We now look at 9 crystals of space group F-43m. Their formation energy and Young's modulus, as given below, come from PET-MAD-S 1.6 calculations carried out in UPET.

| crystal | formation energy (eV/atom) | Young's modulus (GPa) |
|---|---|---|
| CsNaGeH6 | 0.05 | 11.55 |
| ZrTaV4 | -0.01 | 116.68 |
| TiCu4Ir | -0.21 | 227.95 |
| MgZrTlIr | -0.23 | 88.41 |
| LiMgAgSn | -0.27 | 48.20 |
| ScTiIr4 | -0.64 | 248.46 |
| In5AuS8 | -0.70 | 59.22 |
| MgIn4HgS8 | -0.87 | 66.46 |
| TlAgGeF6 | -2.25 | 29.23 |

Knowing the formation energy of a crystal here tells us little about its Young's modulus.